Films with (10-10) faces, with calculated surface energy and work function

The following 12 films with (10-10) faces were calculated with r2SCAN in the unnamed code, and the table reports their surface energy and work function.

```
crystal          crystal structure    film  surface energy (J/m²)  work function (eV)
AuSn(10-10)              NiAs type  11.3 Å                    0.6                4.42
Cu3AuSn4(10-10)              P-3m1   7.2 Å                    0.8                4.33
WN(10-10)                 wurtzite   5.0 Å                    1.1                4.86
ZrS(10-10)               NiAs type  11.6 Å                    1.2                3.60
MgGa3Ni4(10-10)               R-3m   3.6 Å                    1.6                3.96
Y2CO(10-10)                   R-3m   5.0 Å                    2.0                3.38
Nb2AlC(10-10)             P6_3/mmc   5.4 Å                    2.7                4.35
ZrTa2N3(10-10)               P-62m  13.7 Å                    3.0                4.79
Ru(10-10)                      hcp  14.0 Å                    3.3                4.79
TaNb2N3(10-10)                 R32   8.9 Å                    3.3                4.22
Re2C(10-10)               P6_3/mmc   9.9 Å                    3.9                5.05
ZrHfC2(10-10)                 R-3m   5.7 Å                    4.0                3.94
```

The surface energies and work functions listed here do not follow each other in any evident way. Of all entries, Re2C(10-10) shows the largest work function (5.05 eV). At the other end stands Y2CO(10-10), with 3.38 eV.